### Calculated defect formation energy and maximum gap near the Fermi level for germanium vacancies

Values of defect formation energy and maximum gap near the Fermi level for 10 germanium vacancies follow. They were calculated with PBEsol in GPAW 26.7.0.

```json
[
  {"crystal": "Ge3N4", "crystal structure": "P31c", "defect": "Ge vacancy (site 2 of 2), cell of 27 atoms", "defect formation energy (eV)": 9.01, "max. gap near the Fermi level (eV)": 1.4},
  {"crystal": "Si2GeN4", "crystal structure": "Cc", "defect": "Ge vacancy, cell of 27 atoms", "defect formation energy (eV)": 8.59, "max. gap near the Fermi level (eV)": 2.7},
  {"crystal": "GeSe2", "crystal structure": "Fdd2", "defect": "Ge vacancy (site 2 of 2), cell of 35 atoms", "defect formation energy (eV)": 0.99, "max. gap near the Fermi level (eV)": 1.3},
  {"crystal": "Ge2TeS", "crystal structure": "Cm", "defect": "Ge vacancy (site 2 of 2), −2% biaxial strain in the (100) plane, cell of 35 atoms", "defect formation energy (eV)": 0.62, "max. gap near the Fermi level (eV)": 0.3},
  {"crystal": "Si7Ge", "crystal structure": "Cm", "defect": "Ge vacancy, cell of 31 atoms", "defect formation energy (eV)": 2.69, "max. gap near the Fermi level (eV)": 0.2},
  {"crystal": "SiGeSnN4", "crystal structure": "Cm", "defect": "Ge vacancy (6-fold site), cell of 27 atoms", "defect formation energy (eV)": 6.64, "max. gap near the Fermi level (eV)": 1.0},
  {"crystal": "SiGe5N8", "crystal structure": "I-4", "defect": "Ge vacancy (site 1 of 2), cell of 27 atoms", "defect formation energy (eV)": 8.29, "max. gap near the Fermi level (eV)": 1.4},
  {"crystal": "Ge3SnO8", "crystal structure": "Immm", "defect": "Ge vacancy (site 2 of 2), cell of 35 atoms", "defect formation energy (eV)": 11.79, "max. gap near the Fermi level (eV)": 1.3},
  {"crystal": "Ge6TeSe5", "crystal structure": "Cm", "defect": "Ge vacancy (site 3 of 4), cell of 35 atoms", "defect formation energy (eV)": 0.68, "max. gap near the Fermi level (eV)": 0.3},
  {"crystal": "GeTe", "crystal structure": "R3m", "defect": "Ge vacancy, cell of 31 atoms", "defect formation energy (eV)": 0.68, "max. gap near the Fermi level (eV)": 0.4}
]
```

The Ge vacancy in Ge3SnO8 has the highest defect formation energy (11.79 eV), the Ge vacancy in Ge2TeS the lowest defect formation energy (0.62 eV). Maximum gap near the Fermi level and defect formation energy tend to rise together.

The Ge vacancy in GeTe is an exception: its maximum gap near the Fermi level is larger than that of the Ge vacancy in Si7Ge (0.4 eV against 0.2 eV), yet its defect formation energy is lower (0.68 eV against 2.69 eV). The 3 crystals that contain tellurium have a mean defect formation energy of 0.66 eV, the others one of 6.86 eV.

Each defect is neutral, and its energy assumes exchange of atoms with the pure elements.